For 15 crystals of space group Cmmm, we report the formation energy, mean nearest-neighbour distance and density as obtained from calculations with MACE-MPA-0, run in MACE 0.3.16. No calculation is needed for the mean atomic mass, which is obtained from the composition given by the formula.

| crystal | formation energy (eV/atom) | mean atomic mass (u) | mean nearest-neighbour distance (Å) | density (g/cm³) |
|---|---|---|---|---|
| ZrHf2N | -0.9153 | 115.55 | 2.23 | 10.86 |
| RuPbSe4 | -0.0416 | 104.03 | 2.55 | 6.31 |
| ZrHfN | -1.2740 | 94.57 | 2.25 | 9.88 |
| FeCo2Sn3 | -0.0684 | 88.31 | 2.63 | 8.50 |
| In3CoNi2 | -0.0788 | 86.80 | 2.63 | 8.20 |
| SiSnSe4 | -0.0832 | 77.11 | 2.54 | 5.13 |
| RuPbS4 | 0.0008 | 72.75 | 2.40 | 5.24 |
| YCoNi4 | -0.2600 | 63.77 | 2.48 | 7.71 |
| RuPbO4 | -1.0154 | 62.04 | 2.02 | 7.83 |
| KLiTa2S6 | -0.8858 | 60.03 | 2.55 | 4.58 |
| Co2NiCu | 0.1030 | 60.03 | 2.47 | 8.90 |
| Sr3HfNb2O9 | -3.0945 | 51.41 | 2.21 | 6.17 |
| NbSO | -1.6958 | 46.99 | 2.20 | 4.90 |
| NbVS4 | -0.8060 | 45.35 | 2.36 | 3.97 |
| NbGaO4 | -2.3845 | 37.77 | 2.01 | 5.51 |

Looking at the formation energy and the mean nearest-neighbour distance side by side, the two tend to increase together: a higher formation energy mostly comes with a larger mean nearest-neighbour distance. One departure from this trend is RuPbS4: its formation energy of 0.0008 eV/atom is higher than that of KLiTa2S6 (-0.8858 eV/atom), yet its mean nearest-neighbour distance, 2.40 Å, is smaller than the 2.55 Å of KLiTa2S6.